Crystals of space group P2_1/m that contain nitrogen: calculated lattice parameter b, Young's modulus and Debye temperature

Calculated values of lattice parameter b, Young's modulus and Debye temperature are reported here for 8 crystals of space group P2_1/m that contain nitrogen. They were obtained with UPET 0.3.1 at the PET-MAD-S 1.6 level.

```
crystal       b (Å)  Young's modulus (GPa)  elastic Debye temperature (K)
BaSrZn2N2F2  3.7354                   80.2                          308.2
GeSn2N4      3.3113                  115.6                          369.4
Ba2ZnAsN     4.1811                   65.0                          241.9
Zr2HfN3      3.2362                  325.1                          541.0
ZrHfTiN3     3.1606                  344.6                          582.5
SiSn2N4      3.2296                  128.9                          412.1
Th2BrN2Cl    4.0664                  101.7                          270.5
SiGeSnN4     3.1170                  173.0                          509.3
```

Across the table, the lattice parameter b is largest for Ba2ZnAsN (4.1811 Å) and smallest for SiGeSnN4 (3.1170 Å). In most cases, a crystal whose Debye temperature is higher has a lattice parameter b that is smaller.

A comparison of Zr2HfN3 and SiSn2N4 runs against this tendency. Zr2HfN3 has the higher Debye temperature of the two (541.0 K against 412.1 K), while its lattice parameter b (3.2362 Å) is larger than that of SiSn2N4 (3.2296 Å). Taking the 3 entries that contain tin separately, we obtain a mean lattice parameter b of 3.2193 Å, against 3.6759 Å for the rest of the table.